The maximum shift of a host atom and outward shift of the neighbours of niobium vacancies from calculation

The table below collects the maximum shift of a host atom and outward shift of the neighbours of 8 niobium vacancies, all of which were calculated at the PET-MAD-S 1.6 level with UPET.

| crystal | crystal structure | defect | max. shift of a host atom (Å) | mean outward shift of neighbours (Å) |
|---|---|---|---|---|
| YNbSi4 | Amm2 | Nb vacancy, cell of 29 atoms | 0.15 | -0.1 |
| NbGe2 | P6_222 | Nb vacancy, cell of 26 atoms | 0.16 | 0.0 |
| NbVC2 | R-3m | Nb vacancy, cell of 27 atoms | 0.07 | 0.0 |
| Hf3NbC4 | R-3m | Nb vacancy, cell of 31 atoms | 0.07 | 0.1 |
| HfNb3N4 | Imm2 | Nb vacancy (site 1 of 2), cell of 31 atoms | 0.09 | 0.1 |
| ZrNbC2 | R-3m | Nb vacancy, cell of 27 atoms | 0.10 | 0.1 |
| NbN | NiAs type | Nb vacancy, cell of 35 atoms | 0.11 | 0.1 |
| Ta2NbN3 | Pmc2_1 | Nb vacancy, cell of 23 atoms | 0.17 | 0.1 |

Those 3 crystals in the table that contain carbon show a mean maximum shift of a host atom of 0.08 Å, the rest one of 0.14 Å. The maximum shifts of a host atom do not follow the outward shifts of the neighbours in any recognisable way across these crystals.